### Formation energies of crystals that contain silicon

The formation energies shown here for 8 crystals that contain silicon were not measured but calculated, with BEEF-vdW as implemented in VASP 6.6.1. The mean atomic mass required no calculation of the crystal and was obtained from the formula alone.

\begin{tabular}{lrr}
\hline
crystal & mean atomic mass (u) & formation energy (eV/atom) \\
\hline
Zr4Si3Ge5 (Cm) & 67.7 & -0.5622 \\
TaSiC2 (P6\_3mc) & 58.3 & 0.0711 \\
NbMoSi (P-62m) & 72.3 & -0.5551 \\
W2Si3Ge (Amm2) & 87.4 & -0.1792 \\
HfWSi (Pnma) & 130.1 & -0.6113 \\
TiTaSi4 (F222) & 56.9 & -0.4936 \\
Cu4SiGeTe6 (Cm) & 93.4 & -0.0807 \\
TiWSi4 (F222) & 57.3 & -0.4039 \\
\hline
\end{tabular}

Within this set of crystals, the formation energy and the mean atomic mass showed no clear connection.